**Films that contain manganese: mean nearest-neighbour distance and maximum atomic spin moment**

Below you will find 8 films that contain manganese, together with their mean nearest-neighbour distance and maximum atomic spin moment. These numbers were calculated using GPAW and PBE.

```
crystal         crystal structure                     film  mean nearest-neighbour distance (Å)  max. spin moment of an atom (μB)
MgMnGe(100)                P4/nmm                    7.8 Å                               2.5566                               2.9
MgMnS2(010)                    Cm                    7.3 Å                               2.4049                               4.2
MnFeTe2(10-10)              P-3m1                    7.2 Å                               2.5686                               3.5
Mn3AsP2(100)                    –   8 Å, As at the surface                               2.3451                               2.7
NbMn2Al(110)              Heusler                    6.4 Å                               2.5780                               2.5
NbMn(010)                       –  11 Å, Mn at the surface                               2.5734                               2.1
Mn3BP2(100)                     –    8 Å, B at the surface                               2.1709                               2.1
MnGaNi2(100)               I4/mmm                    3.8 Å                               2.4473                               3.8
```

There is no clear link between the maximum atomic spin moment and the mean nearest-neighbour distance among these crystals.